Below are the elastic constant C33, volume per atom and density of 9 crystals that contain titanium. All values come from PET-MAD-S 1.6 calculations run in UPET 0.3.1.

```
crystal,structure,C33 (GPa),volume per atom (Å³),density (g/cm³)
CsTiTlCl6,P3m1,15.2,28.796,3.8
HfTi3As3C,R3m,203.5,15.813,7.3
TiNbAlC,R3m,246.9,14.229,5.2
Ti3TaAl2N2,P3m1,282.9,13.318,6.3
HfTiN2,R3m,311.7,13.311,7.9
Ti3Ta2NbC6,P3m1,424.4,10.685,8.7
TiNb2CN2,I4/mmm,473.4,10.682,7.1
Ti2W3CN4,P3m1,652.3,10.035,11.8
Ti2VC3,I4/mmm,528.0,9.835,5.1
```

- The volume per atom and the elastic constant C33 mostly move in opposite directions here. A crystal with a larger volume per atom usually has a lower elastic constant C33.
- The trend does not hold for Ti2W3CN4 and Ti2VC3. The volume per atom is 10.035 Å³ for Ti2W3CN4 and 9.835 Å³ for Ti2VC3, while the elastic constant C33 is 652.3 GPa for Ti2W3CN4, which is higher than the 528.0 GPa of Ti2VC3.
- The mean elastic constant C33 is 421.4 GPa for the group of 6 crystals that contain carbon, against 203.3 GPa outside that group.

Not every crystal here is known to be makeable. Calculations like these cannot show that, and some exist only on paper.